**Calculated band gaps of crystals of space group P2**

LDA calculations in VASP gave the band gaps listed here for 7 crystals of space group P2. All structures had been relaxed with PBE+D3(BJ) first. No calculation is needed for the mean atomic mass: the formula gives it.

| crystal | mean atomic mass (u) | band gap (eV) |
|---|---|---|
| HfTiI8 | 124 | 0.91 |
| ZrHfI8 | 128 | 1.66 |
| HfSnCl8 | 58 | 2.28 |
| ZrHfBr8 | 91 | 2.68 |
| ZrBr2Cl2 | 64 | 2.69 |
| ZrHfCl8 | 55 | 3.47 |
| ZrHfF8 | 42 | 5.64 |

In most pairs of crystals, the one with the higher mean atomic mass has the smaller band gap. The trend fails for ZrHfI8 against HfTiI8. With the higher mean atomic mass (128 u against 124 u), ZrHfI8 has the larger band gap (1.66 eV against 0.91 eV). Replacing one element by the next in its group lowers the band gap each time: ZrHfF8 5.64 eV, ZrHfCl8 3.47 eV, ZrHfBr8 2.68 eV, ZrHfI8 1.66 eV. Band gaps calculated with LDA usually fall below the measured ones.